For 13 crystals of space group P-62m, the maximum atomic spin moment and mean nearest-neighbour distance were calculated with PBEsol using Quantum ESPRESSO, and the results are collected in the table below.

| crystal | max. spin moment of an atom (μB) | mean nearest-neighbour distance (Å) |
|---|---|---|
| Mn2NiAuSb2 | 3.80 | 2.6334 |
| Mn2NiPtSb2 | 3.58 | 2.5996 |
| MnRhGe | 3.56 | 2.5020 |
| MnRuAs | 3.51 | 2.4922 |
| MnAuP | 3.30 | 2.4113 |
| FeRhGe | 2.76 | 2.4594 |
| Fe2P | 2.08 | 2.2281 |
| Co5Cu | 1.69 | 2.4520 |
| MnCuP | 1.60 | 2.2640 |
| NbMnSi | 0.69 | 2.4370 |
| TaMnSi | 0.64 | 2.4322 |
| V3P2Se3 | 0.63 | 2.4251 |
| La3TiO6 | 0.33 | 2.1195 |

Among these crystals, the maximum atomic spin moment is largest for Mn2NiAuSb2 (3.80 μB) and smallest for La3TiO6 (0.33 μB). Crystals with a larger mean nearest-neighbour distance tend to have a larger maximum atomic spin moment as well, although the relation is not strict. TaMnSi departs from this tendency: its mean nearest-neighbour distance is larger than that of Fe2P (2.4322 Å against 2.2281 Å), yet its maximum atomic spin moment is smaller (0.64 μB against 2.08 μB). In mean nearest-neighbour distance, MnAuP and V3P2Se3 are almost equal, at 2.4113 Å and 2.4251 Å. In maximum atomic spin moment, by contrast, they differ distinctly, at 3.30 μB and 0.63 μB.